This table contains minimum direct gap, mean nearest-neighbour distance and ionisation energy of 6 films that contain oxygen. The values come from PBEsol calculations run in VASP.

| crystal | crystal structure | film | minimum direct gap (eV) | mean nearest-neighbour distance (Å) | ionisation energy (eV) |
|---|---|---|---|---|---|
| Cd2SnO4(010) | Pbam | 5.0 Å | 0.9 | 2.09 | 5.734 |
| SiO2(001) | C2/c | 10.3 Å | 1.9 | 1.59 | 6.726 |
| Zr2N2O(001) | – | 8 Å, O at the surface | 2.0 | 2.04 | 5.426 |
| TiSnO4(010) | Cmmm | 6.7 Å | 2.3 | 1.95 | 7.553 |
| MgO(11-20) | wurtzite | 16.5 Å | 3.2 | 1.95 | 5.699 |
| ZrHfO4(100) | Pmmn | 3.6 Å | 3.7 | 1.98 | 6.136 |

Sorting the entries by mean nearest-neighbour distance does not produce any clear trend in minimum direct gap. The largest minimum direct gap in the table belongs to ZrHfO4(100) (3.7 eV), the smallest to Cd2SnO4(010) (0.9 eV).